# Table of effective hole mass and mean nearest-neighbour distance for crystals that contain selenium

For 11 crystals that contain selenium, the table gives the effective hole mass and mean nearest-neighbour distance as calculated with PBE in VASP.

| crystal | structure | hole mass (mₑ) | mean nearest-neighbour distance (Å) |
|---|---|---|---|
| Ge5Te3SeS | I4mm | 0.069 | 2.675 |
| Mg4ZnHg3Te6Se2 | Cm | 0.196 | 2.703 |
| Sc2Sn2Te4Se | Cm | 0.245 | 2.876 |
| Zn5HgSe3S3 | P3m1 | 0.296 | 2.424 |
| Zn4CdSe4S | R3m | 0.311 | 2.465 |
| Mg3ZnTe3Se | R3m | 0.320 | 2.681 |
| Mg2Zn3CdSe3S3 | P31m | 0.456 | 2.464 |
| Na4SeS | Amm2 | 0.472 | 2.891 |
| Ag6BiSbSe6 | R3 | 0.474 | 2.618 |
| MgSe | P6_3mc | 0.563 | 2.594 |
| Na3CaYSe4 | P-43m | 1.201 | 2.826 |

No clear connection between mean nearest-neighbour distance and effective hole mass appears among the crystals listed. Na4SeS has the largest mean nearest-neighbour distance in the table, 2.891 Å, and Zn5HgSe3S3 the smallest, 2.424 Å. These results say nothing about whether every crystal listed can actually be made. Some are known only on paper.